## A look at lattice parameter a and minimum direct gap across crystals of space group P-43m that contain selenium

So what's in the table: 11 crystals of space group P-43m that contain selenium, with lattice parameter a and minimum direct gap for each, worked out using r2SCAN in the unnamed code.

```
crystal    a (Å)  minimum direct gap (eV)
ZnBe3Se4  5.2942                    3.167
Be4SeS3   4.9421                    3.116
Mg3ZnSe4  5.8781                    2.805
Zn4SeS3   5.4580                    2.401
TaCu3Se4  5.6666                    2.236
Be4Se3O   4.8338                    2.184
NbCu3Se4  5.6626                    1.982
Cd4SeS3   5.9411                    1.381
NbAu3Se4  6.0621                    1.198
ZnCd3Se4  6.0150                    1.185
Y4Sb2Se3  6.8951                    0.210
```

ZnBe3Se4 has the largest minimum direct gap here, 3.167 eV. At the other end is Y4Sb2Se3, with 0.210 eV. Lattice parameter a and minimum direct gap mostly pull in opposite directions in this table.

It doesn't hold for Mg3ZnSe4 compared with Be4Se3O. Its lattice parameter a is larger (5.8781 Å against 4.8338 Å), yet its minimum direct gap, at 2.805 eV, is larger than that of Be4Se3O, at 2.184 eV. With lattice parameter a at 5.8781 Å and 5.9411 Å, Mg3ZnSe4 and Cd4SeS3 are practically twins there, but not in minimum direct gap, where they have 2.805 eV and 1.381 eV. The 3 crystals that contain beryllium have a mean minimum direct gap of 2.822 eV, the rest 1.675 eV.